Crystals of three elements: densities of states near the Fermi level

This table gives calculated values of densities of states near the Fermi level for 9 crystals of three elements. The calculations were done with PBEsol+D3(BJ) in GPAW 26.7.0. Note for beginners: the structures were not relaxed with the same method. That step was done beforehand with r2SCAN. The mean atomic mass is included for comparison. It follows from the formula rather than from the calculations.

| crystal | DOS within 0.2 eV of the Fermi level (states/eV per atom) | mean atomic mass (u) |
|---|---|---|
| Na2LiF6 (P321) | 1.77 | 18.5 |
| Si5GeC4 (Imm2) | 0.09 | 26.1 |
| Cu2PS4 (I-42m) | 0.94 | 40.9 |
| SiGe2C (P-4m2) | 0.06 | 46.3 |
| Be2HgP2 (P-3m1) | 0.22 | 56.1 |
| Cd4SeS3 (C2/m) | 0.08 | 78.1 |
| In2Cu3Bi (Amm2) | 0.34 | 104.9 |
| Cd2TeSe (P4/nmm) | 0.35 | 107.8 |
| GePb5C4 (Imm2) | 0.11 | 115.7 |

- For these crystals, the mean atomic mass and the density of states near the Fermi level do not appear to be related in any clear way.
- Of the crystals in the table, Na2LiF6 has the highest density of states near the Fermi level, at 1.77 states/eV per atom, and SiGe2C has the lowest, at 0.06 states/eV per atom.
- Averaged over the 3 crystals that contain germanium, the density of states near the Fermi level is 0.09 states/eV per atom, compared with 0.62 states/eV per atom for the remaining crystals.